Using LDA in Quantum ESPRESSO, band gaps were calculated for 11 crystals that contain aluminium, and the table gives the results. The crystal structures were relaxed beforehand with another method, r2SCAN. Unlike the other columns, the mean atomic mass comes from the formula, not from the calculations. As with any calculation of this kind, there is no indication of whether all these crystals can be made. Some exist only on paper.

| crystal | structure | band gap (eV) | mean atomic mass (u) |
|---|---|---|---|
| Mg2Al3GaO8 | R-3m | 4.50 | 23 |
| MgHfAl2O6 | P4/mmm | 2.19 | 35 |
| ScAlGa2In4O12 | P1 | 1.66 | 43 |
| Al3GaIn2P6 | P3m1 | 0.97 | 47 |
| ZnAl2SnN4 | Pm | 0.86 | 37 |
| Al8SbAs4PN2 | Fmm2 | 0.37 | 44 |
| AlAs | NiAs type | 0.00 | 51 |
| TaAl3Ni2 | P4/mmm | 0.00 | 63 |
| Al5In3Sb3As2P3 | Pm | 0.00 | 68 |
| Ti3Al | P6_3/mmc | 0.00 | 43 |
| Al5Cu2Ru3 | P2/m | 0.00 | 57 |

The 3 crystals that contain oxygen have a mean band gap of 2.78 eV, the others one of 0.28 eV. On the whole, the crystals with a higher mean atomic mass are those with a smaller band gap, with some exceptions. Compare Al3GaIn2P6 with Ti3Al: Al3GaIn2P6 has the higher mean atomic mass, 47 u against 43 u, and still its band gap (0.97 eV) is larger than that of Ti3Al (0.00 eV).